For 12 crystals that contain nitrogen I calculated the minimum direct gaps with LDA, using CP2K. The results are in the table. I used structures that had been relaxed beforehand with PBE. I took the mean atomic mass directly from the formula, as it did not come out of the calculations.

```
crystal,structure,minimum direct gap (eV),mean atomic mass (u)
Si2GeN4,P2_1/m,3.69,26
Sc2InN3,P-3m1,2.01,41
Al5Ga2InN8,P-42m,2.42,31
AlGa5N6,P31m,2.05,38
B5P3N2,Imm2,0.74,17
MgGeN2,Pna2_1,2.69,31
Sn3N4,Fd-3m,0.30,59
GaAl3N4,P3m1,3.20,26
YIn3N4,C2/m,0.66,61
La2ZrS2N2,P-6m2,0.15,66
MgZnSi2N4,P2_1,3.94,25
YAlN2,R3m,2.43,36
```

The smallest minimum direct gap belonged to La2ZrS2N2 (0.15 eV) and the largest minimum direct gap to MgZnSi2N4 (3.94 eV). Crystals with a larger minimum direct gap mostly had a lower mean atomic mass. This did not hold for MgGeN2 compared with B5P3N2. With a larger minimum direct gap of 2.69 eV against 0.74 eV, MgGeN2 still had a higher mean atomic mass, 31 u against 17 u.